Calculated transverse speed of sound, basal-plane product of resistivity and mean free path and c-axis Drude plasma energy of crystals of space group I4/mmm

Here is what I got for 11 crystals of space group I4/mmm. The table lists their transverse speed of sound, basal-plane product of resistivity and mean free path and c-axis Drude plasma energy, all calculated with PBEsol in Quantum ESPRESSO 7.5.

| crystal | transverse speed of sound (km/s) | basal-plane product of resistivity and mean free path (×10⁻¹⁶ Ω m²) | c-axis Drude plasma energy (eV) |
|---|---|---|---|
| NbAl3 | 4.9 | 77.745 | 1.8 |
| TaAl3 | 4.0 | 54.968 | 2.1 |
| MoSi2 | 5.5 | 58.660 | 2.8 |
| SrRh2P2 | 2.5 | 13.379 | 4.4 |
| LaNi2P2 | 3.5 | 16.729 | 4.5 |
| ZrFe2Si2 | 3.8 | 12.457 | 4.9 |
| TaSi2 | 4.0 | 11.774 | 4.9 |
| W2Mo | 3.0 | 7.374 | 7.9 |
| TaAs2 | 2.9 | 7.487 | 8.0 |
| Al3Ag | 2.3 | 6.470 | 9.8 |
| Al3Cu | 3.0 | 5.929 | 10.1 |

Crystals with a higher transverse speed of sound mostly have a larger basal-plane product of resistivity and mean free path as well, though not in every case. I'd point to TaSi2 and LaNi2P2 as one exception. The transverse speed of sound is 4.0 km/s for TaSi2 and 3.5 km/s for LaNi2P2, while the basal-plane product of resistivity and mean free path is 11.774 ×10⁻¹⁶ Ω m² for TaSi2 and 16.729 ×10⁻¹⁶ Ω m² for LaNi2P2, so the basal-plane product of resistivity and mean free path of TaSi2 is smaller despite its higher transverse speed of sound.

Averaged over the 3 crystals that contain silicon, the transverse speed of sound is 4.4 km/s. For the rest it is 3.3 km/s. The transverse speed of sound ranges from 2.3 km/s for Al3Ag up to 5.5 km/s for MoSi2.